The table lists band gap and density for 11 crystals that contain zirconium, calculated at the SCAN+rVV10 level with VASP.

| crystal | band gap (eV) | density (g/cm³) |
|---|---|---|
| Zr3NbC4 (Cmmm) | 0.00 | 6.906 |
| Zr2Ti2C3N (R-3m) | 0.00 | 5.984 |
| Zr2Hf2C3N (R-3m) | 0.00 | 9.856 |
| ZrHfN2 (R-3m) | 0.00 | 10.601 |
| ZrTiSe3S3 (Pm) | 0.73 | 4.623 |
| ZrTiS6 (Pm) | 0.88 | 3.471 |
| ZrHfS4 (P2/m) | 1.18 | 4.902 |
| ZrS2 (CdI2 type) | 1.21 | 3.748 |
| ZrTiN2O (I4mm) | 1.39 | 3.840 |
| Zr2N2O (I4/mmm) | 2.04 | 4.250 |
| ZrO2 (I4_1/amd) | 4.48 | 4.777 |

Extremes of density: ZrHfN2 at 10.601 g/cm³ and ZrTiS6 at 3.471 g/cm³. Crystals with a larger band gap mostly have a lower density. Compared with ZrTiS6, ZrO2 has a larger band gap, 4.48 eV against 0.88 eV, but a higher density, 4.777 g/cm³ against 3.471 g/cm³. A mean density of 8.453 g/cm³ holds for the 3 crystals that contain hafnium, compared with 4.700 g/cm³ for the others.